The following table gives the electron affinity, minimum direct gap and ionisation energy for 8 films with (10-10) faces. The values are results of TPSS calculations run in VASP. All calculations used structures that had previously been relaxed with PBEsol.

```
crystal         crystal structure                    film  electron affinity (eV)  minimum direct gap (eV)  ionisation energy (eV)
Mg2ZnO3(10-10)              P-3m1                  10.4 Å                     3.7                      0.2                   3.870
Ga2InN3(10-10)                  –  8 Å, In at the surface                     4.3                      0.3                   4.652
SiGe3(10-10)               P6_3mc        13.7 Å, H-capped                     3.7                      0.7                   4.400
Pb3SeS2(10-10)              P-3m1                   7.3 Å                     4.0                      1.1                   5.071
GaN(10-10)                      –  8 Å, Ga at the surface                     3.9                      1.7                   5.598
BP(10-10)                wurtzite                   8.3 Å                     4.4                      1.8                   5.093
AlN(10-10)               wurtzite                   8.1 Å                     2.9                      2.8                   5.623
BaCl2(10-10)                P-62m                  20.8 Å                     2.1                      4.8                   6.902
```

The minimum direct gap ranges from 0.2 eV for Mg2ZnO3(10-10) to 4.8 eV for BaCl2(10-10). The ionisation energy and the minimum direct gap show a broad tendency to go together. Crystals with a higher ionisation energy mostly also have a larger minimum direct gap. A counterexample is provided by Ga2InN3(10-10) and SiGe3(10-10). The former has the higher ionisation energy, 4.652 eV as opposed to 4.400 eV, but the smaller minimum direct gap, 0.3 eV as opposed to 0.7 eV.